All volume per atom, maximum zone-centre phonon frequency without LO shift and band gap values in the following table come from PBE+D3(BJ) calculations in VASP. The table covers 10 crystals that contain iodine.

| crystal | structure | volume per atom (Å³) | max. phonon at Γ, no LO shift (cm⁻¹) | band gap (eV) |
|---|---|---|---|---|
| ZnHgAsI | P3m1 | 29.283 | 232.58 | 0.000 |
| Rb3HI2 | P4/mmm | 47.288 | 579.76 | 3.222 |
| Sn2I3Br | P3m1 | 38.692 | 153.37 | 1.694 |
| ZrZnI6 | R3 | 36.258 | 192.94 | 1.376 |
| CuSbPI | P3m1 | 23.245 | 272.88 | 0.000 |
| SnPI | P3m1 | 27.951 | 287.64 | 0.000 |
| Sb2IBrO2 | P4mm | 21.319 | 449.84 | 1.235 |
| LuTlPI | R3m | 29.979 | 263.18 | 1.611 |
| BaI2 | Pnma | 41.169 | 108.91 | 3.288 |
| CaZnAsI | P3m1 | 31.336 | 272.59 | 0.000 |

- On the whole, band gap rises with volume per atom in this table, though not in every case.
- Compare ZnHgAsI with Sb2IBrO2: with volume per atom values of 29.283 Å³ and 21.319 Å³, the volume per atom of ZnHgAsI is larger. Its band gap, however, is smaller, at 0.000 eV against 1.235 eV.
- A mean band gap of 0.459 eV holds for the 3 crystals that contain zinc, and one of 1.579 eV for all others.